This table holds the formation energy, Debye temperature and density for 11 crystals that contain barium. None of it is measured: the numbers were computed with MACE-MPA-0, using MACE.

```
crystal       structure  formation energy (eV/atom)  elastic Debye temperature (K)  density (g/cm³)
BaLi5            P6/mmm                        0.02                         221.78              1.7
BaNa3Sr2P3         Amm2                       -0.80                         309.38              3.3
Ba2Ti2S5O        I4/mmm                       -1.89                         378.71              4.3
BaSrAl4Ga4         C2/m                       -0.38                         297.90              4.6
Ba2SrO3            Cmcm                       -2.63                         285.84              5.6
BaZr2SnO6          Pmm2                       -2.97                         433.41              5.8
ThBaTe4            C2/m                       -1.27                         135.50              6.8
Ba2LaCu2BiO7       Pmm2                       -2.05                         340.12              7.0
BaCaPd4As4       I4/mmm                       -0.73                         223.85              7.2
Ba2HfPbO6        P4/mmm                       -2.67                         393.85              8.1
BaPb5            P6/mmm                       -0.22                         112.23              9.6
```

The highest Debye temperature belongs to BaZr2SnO6, with 433.41 K, and the lowest Debye temperature to BaPb5, with 112.23 K. Crystals with a higher Debye temperature tend to have a lower formation energy, though this is a tendency and not a strict rule. For BaSrAl4Ga4 and ThBaTe4 the rule breaks down. The Debye temperature is 297.90 K for BaSrAl4Ga4 and 135.50 K for ThBaTe4, while the formation energy is -0.38 eV/atom for BaSrAl4Ga4 and -1.27 eV/atom for ThBaTe4, so the formation energy of BaSrAl4Ga4 is higher. BaNa3Sr2P3 and Ba2SrO3 are another exception: BaNa3Sr2P3 has the higher Debye temperature (309.38 K against 285.84 K), yet its formation energy is higher (-0.80 eV/atom against -2.63 eV/atom). The 5 crystals that contain oxygen have a mean Debye temperature of 366.39 K. The others average 216.77 K.